Worked example: the minimum direct gap, ionisation energy and electron affinity of films that contain silicon

We begin with a table of 9 films that contain silicon. It shows the minimum direct gap, ionisation energy and electron affinity of each crystal, calculated in VASP 6.6.1 with PBE. The geometry of each crystal was fixed in advance by a relaxation with PBEsol.

```json
[
  {"crystal": "MgSiN2(110)", "crystal structure": "I-42d", "film": "11.4 Å", "minimum direct gap (eV)": 2.847, "ionisation energy (eV)": 5.298, "electron affinity (eV)": 2.61},
  {"crystal": "Si2Ge(11-20)", "crystal structure": "P3m1", "film": "3.9 Å, H-capped", "minimum direct gap (eV)": 2.138, "ionisation energy (eV)": 5.035, "electron affinity (eV)": 2.90},
  {"crystal": "SiGe2Sn(11-20)", "crystal structure": "R3m", "film": "4.1 Å, H-capped", "minimum direct gap (eV)": 2.006, "ionisation energy (eV)": 4.948, "electron affinity (eV)": 3.08},
  {"crystal": "MgSiO3(100)", "crystal structure": "C2/m", "film": "5.2 Å", "minimum direct gap (eV)": 2.977, "ionisation energy (eV)": 6.308, "electron affinity (eV)": 3.37},
  {"crystal": "SiGe(100)", "crystal structure": "I-4m2", "film": "7.9 Å, H-capped", "minimum direct gap (eV)": 1.129, "ionisation energy (eV)": 4.565, "electron affinity (eV)": 3.44},
  {"crystal": "SiGeSn2(11-20)", "crystal structure": "R3m", "film": "6.4 Å, H-capped", "minimum direct gap (eV)": 1.407, "ionisation energy (eV)": 4.644, "electron affinity (eV)": 3.47},
  {"crystal": "SiGe4Sn(100)", "crystal structure": "Imm2", "film": "8.2 Å, H-capped", "minimum direct gap (eV)": 0.762, "ionisation energy (eV)": 4.450, "electron affinity (eV)": 3.69},
  {"crystal": "ZnSiS3(010)", "crystal structure": "Cc", "film": "5.6 Å", "minimum direct gap (eV)": 1.757, "ionisation energy (eV)": 6.355, "electron affinity (eV)": 4.62},
  {"crystal": "SiO2(0001)", "crystal structure": "P3_221", "film": "7.3 Å", "minimum direct gap (eV)": 3.680, "ionisation energy (eV)": 8.483, "electron affinity (eV)": 4.84}
]
```

There is a general tendency for the ionisation energy to be higher where the minimum direct gap is larger. Not every crystal fits this picture. For MgSiN2(110) the minimum direct gap is 2.847 eV, which is larger than the 1.757 eV of ZnSiS3(010), but for ZnSiS3(010) the ionisation energy is 6.355 eV, and that of MgSiN2(110), 5.298 eV, is lower. Of the crystals in the table, 5 contain germanium. Their mean minimum direct gap is 1.488 eV, whereas the remaining crystals have a mean of 2.815 eV.